We computed elastic constant C13 and mean nearest-neighbour distance with PET-OMat-S in UPET for 17 crystals of three elements, and the table gives the results.

| crystal | structure | C13 (GPa) | mean nearest-neighbour distance (Å) |
|---|---|---|---|
| TiNb2N3 | P4/mmm | 140 | 2.17 |
| Ni6Si2Ge | P-6 | 169 | 2.35 |
| NiRu3Si4 | R3 | 126 | 2.40 |
| Fe5Co4Pd | P4/m | 159 | 2.47 |
| HfSiGe2 | P3m1 | 47 | 2.48 |
| TiTa3Co8 | P3m1 | 122 | 2.48 |
| Nb3Co7W3 | R3m | 135 | 2.52 |
| Ga6CoCu | P-6m2 | 52 | 2.54 |
| CuPdGe4 | R-3m | 68 | 2.56 |
| Ni2PtRu | R-3m | 131 | 2.57 |
| Ti2InS3 | P-3m1 | 23 | 2.61 |
| HfTiGe | P4/nmm | 92 | 2.65 |
| MnFe2Pd3 | P4/mmm | 101 | 2.69 |
| Ga3In2Sb5 | R3m | 21 | 2.73 |
| SrAg2S2 | P-3m1 | 37 | 2.73 |
| CsHf2P2 | I4/mmm | 6 | 2.87 |
| CdPbTe2 | R3m | 20 | 2.95 |

As a rule, crystals with a larger mean nearest-neighbour distance here have a lower elastic constant C13, though not every pair follows it. The tendency does not hold for Ni2PtRu compared with HfSiGe2. Although the mean nearest-neighbour distance of Ni2PtRu is larger, at 2.57 Å against 2.48 Å, its elastic constant C13 of 131 GPa is higher than the 47 GPa of HfSiGe2. The same thing happens with MnFe2Pd3 and Ga6CoCu. Here MnFe2Pd3 has the larger mean nearest-neighbour distance, 2.69 Å against 2.54 Å, yet its elastic constant C13 is higher: 101 GPa for MnFe2Pd3 and 52 GPa for Ga6CoCu. With mean nearest-neighbour distances of 2.52 Å and 2.54 Å, Nb3Co7W3 and Ga6CoCu are almost alike in this respect, yet their elastic constants C13 differ clearly (135 GPa and 52 GPa).